The table below lists the lattice parameter a and band gap of 8 crystals of space group Fm-3m that contain oxygen, calculated with AM05 in VASP. The formula alone determines the mean atomic mass, so that column is not a result of the calculations.

```
crystal     a (Å)  band gap (eV)  mean atomic mass (u)
CaAsO3     7.7595           0.41                 32.60
GeAsO3     7.7287           0.67                 39.11
SnAsO3     7.8707           0.55                 48.33
Ba2ZrTiO6  8.1592           2.34                 50.97
Ba2ZrHfO6  8.3528           3.29                 64.04
PbAsO3     7.9154           0.57                 66.02
ZrSnPb2O6  8.2092           2.52                 72.03
HfTiPb2O6  8.0150           2.36                 73.68
```

As a rule, the larger the band gap, the larger the lattice parameter a, though not without exceptions. SnAsO3 and GeAsO3 break the rule: GeAsO3 has a larger band gap (0.67 eV against 0.55 eV) and still a smaller lattice parameter a (7.7287 Å against 7.8707 Å). A series in which one element moves down its group shows the lattice parameter a increasing at every step: GeAsO3 7.7287 Å, SnAsO3 7.8707 Å, PbAsO3 7.9154 Å.